## Exercise: mean nearest-neighbour distance, work function and surface energy for films with (010) faces that contain tungsten

We look at 11 films with (010) faces that contain tungsten. The table gives their mean nearest-neighbour distance, work function and surface energy. The values were calculated in CP2K 2026.2 with PBE.

```json
[
  {"crystal": "HfWO4(010)", "crystal structure": "Cmmm", "film": "10.5 Å", "mean nearest-neighbour distance (Å)": 1.986, "work function (eV)": 3.26, "surface energy (J/m²)": 0.895},
  {"crystal": "NbWO4(010)", "crystal structure": "Cmmm", "film": "14.1 Å", "mean nearest-neighbour distance (Å)": 1.972, "work function (eV)": 4.79, "surface energy (J/m²)": 1.003},
  {"crystal": "WMoO4(010)", "crystal structure": "Cmmm", "film": "14.0 Å", "mean nearest-neighbour distance (Å)": 1.958, "work function (eV)": 5.33, "surface energy (J/m²)": 1.204},
  {"crystal": "WP2(010)", "crystal structure": "Cmc2_1", "film": "22.2 Å", "mean nearest-neighbour distance (Å)": 2.286, "work function (eV)": 5.06, "surface energy (J/m²)": 1.433},
  {"crystal": "TaWO4(010)", "crystal structure": "Cmmm", "film": "10.6 Å", "mean nearest-neighbour distance (Å)": 1.970, "work function (eV)": 4.47, "surface energy (J/m²)": 1.435},
  {"crystal": "TaAgW3(010)", "crystal structure": "Cm", "film": "4.6 Å", "mean nearest-neighbour distance (Å)": 2.645, "work function (eV)": 4.59, "surface energy (J/m²)": 2.337},
  {"crystal": "TaWN2(010)", "crystal structure": "Pmc2_1", "film": "17.5 Å", "mean nearest-neighbour distance (Å)": 2.171, "work function (eV)": 4.43, "surface energy (J/m²)": 2.525},
  {"crystal": "TaW(010)", "crystal structure": "Cmmm", "film": "13.7 Å", "mean nearest-neighbour distance (Å)": 2.755, "work function (eV)": 4.90, "surface energy (J/m²)": 2.802},
  {"crystal": "NbW2(010)", "crystal structure": "Fmmm", "film": "4.5 Å", "mean nearest-neighbour distance (Å)": 2.634, "work function (eV)": 4.68, "surface energy (J/m²)": 2.913},
  {"crystal": "WMo2(010)", "crystal structure": "Fmmm", "film": "11.2 Å", "mean nearest-neighbour distance (Å)": 2.682, "work function (eV)": 4.59, "surface energy (J/m²)": 2.942},
  {"crystal": "NiPtW(010)", "crystal structure": "Imm2", "film": "9.4 Å", "mean nearest-neighbour distance (Å)": 2.613, "work function (eV)": 4.85, "surface energy (J/m²)": 3.039}
]
```

The work function ranges from 3.26 eV for HfWO4(010) to 5.33 eV for WMoO4(010). In this table, knowing the surface energy does not tell us much about the work function.